Status of the density and mean nearest-neighbour distance calculations for crystals of three elements

In this round I calculated density and mean nearest-neighbour distance for 12 crystals of three elements using the unnamed plane-wave code with HSE12s+SOC, and I list the values here. I list the mean atomic mass for reference. It comes from the chemical formula, not from the calculations.

| crystal | density (g/cm³) | mean nearest-neighbour distance (Å) | mean atomic mass (u) |
|---|---|---|---|
| AlRu3Mo2 (P4/mmm) | 10.46 | 2.6062 | 87 |
| In4AuPd (P4/mmm) | 9.35 | 2.7832 | 127 |
| Ti2AlRu3 (P4/mmm) | 8.55 | 2.6036 | 71 |
| In4NiPd (P4/mmm) | 8.40 | 2.6903 | 104 |
| NbTlO4 (P2/c) | 8.02 | 1.9456 | 60 |
| Nb4Se3S (P-6m2) | 7.85 | 2.5281 | 80 |
| NbBiO4 (P2/c) | 7.78 | 1.9827 | 61 |
| MgTa2O6 (C2/m) | 7.29 | 1.8713 | 54 |
| NbInO4 (P2/c) | 6.35 | 1.9381 | 45 |
| MgNb2O6 (C2/m) | 4.64 | 1.8555 | 34 |
| MgAs2O6 (C2/m) | 4.05 | 1.6988 | 30 |
| MgV2O6 (C2/m) | 3.15 | 1.7117 | 25 |

I see a general tendency for a higher mean atomic mass to go with a larger mean nearest-neighbour distance. The trend fails for Nb4Se3S and Ti2AlRu3. Nb4Se3S leads in mean atomic mass, 80 u to 71 u, and yet its mean nearest-neighbour distance of 2.5281 Å is smaller than the 2.6036 Å of Ti2AlRu3. Down the group, the mean nearest-neighbour distance goes up at every step: MgV2O6 1.7117 Å, MgNb2O6 1.8555 Å, MgTa2O6 1.8713 Å.